The table below lists the shear modulus, transverse speed of sound, volume per atom and Poisson's ratio of 9 crystals that contain strontium, calculated with PBEsol in the unnamed code.

\begin{tabular}{lrrrrr}
\hline
crystal & structure & shear modulus (GPa) & transverse speed of sound (km/s) & volume per atom (Å³) & Poisson's ratio \\
\hline
BaSrGe2O6 & Fm-3m & 122.28 & 4.26 & 11.494 & 0.211 \\
SrNb2PbO6 & Fm-3m & 59.11 & 2.84 & 13.076 & 0.361 \\
SrPb3O4 & Pm-3m & 43.69 & 2.16 & 17.216 & 0.307 \\
SrPd5 & P6/mmm & 57.24 & 2.46 & 18.074 & 0.308 \\
SrAl3Ge3Pb2H3 & R3 & 15.07 & 1.59 & 18.691 & 0.367 \\
BaNa3Sr2P3 & Amm2 & 28.05 & 2.87 & 25.631 & 0.211 \\
BaSr2Pt3Sb3 & R32 & 26.46 & 1.75 & 27.099 & 0.326 \\
SrCaMg4Sb4 & P2/m & 27.23 & 2.57 & 28.699 & 0.231 \\
SrCaSb & I4/mmm & 25.71 & 2.49 & 33.334 & 0.201 \\
\hline
\end{tabular}

Of all entries, SrCaSb has the largest volume per atom, at 33.334 Å³, while BaSrGe2O6 has the smallest volume per atom, at 11.494 Å³. Where a crystal has a higher shear modulus than another, its volume per atom is in most cases smaller. Exceptions exist, such as SrCaMg4Sb4 compared with SrAl3Ge3Pb2H3. The shear modulus of SrCaMg4Sb4 (27.23 GPa) is higher than that of SrAl3Ge3Pb2H3 (15.07 GPa), but its volume per atom (28.699 Å³) is larger than 18.691 Å³. The 3 crystals that contain antimony have a mean volume per atom of 29.711 Å³. For the remaining crystals it is 17.364 Å³.